**Computed minimum direct gap, ionisation energy and electron affinity of selected films that contain selenium**

The minimum direct gap, ionisation energy and electron affinity of 16 films that contain selenium were calculated with HSE06@PBE, using GPAW 26.7.0, and are collected in the table. Before these calculations, all structures were relaxed with PBEsol.

```
crystal,crystal structure,film,minimum direct gap (eV),ionisation energy (eV),electron affinity (eV)
SnPbTeSe(11-20),R3m,6.6 Å,0.94,4.6,3.910
Sn2TeSe(11-20),R-3m,8.7 Å,0.98,4.6,3.747
SnPbSe2(11-20),R-3m,8.5 Å,1.27,4.8,3.551
CdPbSe2(100),Pmn2_1,4.0 Å,1.57,5.5,3.918
RuSe2(001),Pa-3,11.9 Å,1.19,5.6,4.394
Cd3Te2Se(100),I-4m2,9.0 Å,2.01,5.8,3.756
InSe(001),Pnnm,6.2 Å,1.44,5.8,4.570
NaBiSe2(11-20),R3m,4.9 Å,2.08,5.8,3.762
Hf3Se2O4(100),–,"8 Å, Se at the surface",1.75,6.1,4.395
Zn2HgSe3(100),Imm2,8.2 Å,2.22,6.2,3.966
MgCd3Se2S2(010),Cm,6.3 Å,2.77,6.4,3.665
ZnCdSe2(11-20),P3m1,6.2 Å,2.84,6.5,3.626
LiGaSeS(100),Pmn2_1,5.8 Å,3.02,6.5,3.664
BeSe(110),zinc blende,7.3 Å,4.02,6.6,3.121
Zn2SeS(11-20),P3m1,7.8 Å,3.50,6.7,3.217
MgZnSe2(11-20),P3m1,4.1 Å,3.87,6.9,3.051
```

The smallest minimum direct gap in the table is that of SnPbTeSe(11-20) (0.94 eV), and the largest minimum direct gap is that of BeSe(110) (4.02 eV). Across the table, ionisation energy and minimum direct gap tend to increase together: crystals with a higher ionisation energy mostly have a larger minimum direct gap. Comparing Hf3Se2O4(100) with NaBiSe2(11-20) gives a counterexample. The ionisation energy of Hf3Se2O4(100) (6.1 eV) exceeds that of NaBiSe2(11-20) (5.8 eV), while the minimum direct gap of Hf3Se2O4(100) (1.75 eV) is smaller than that of NaBiSe2(11-20) (2.08 eV). The mean minimum direct gap is 1.06 eV among the 3 crystals that contain tin and 2.48 eV among the remainder.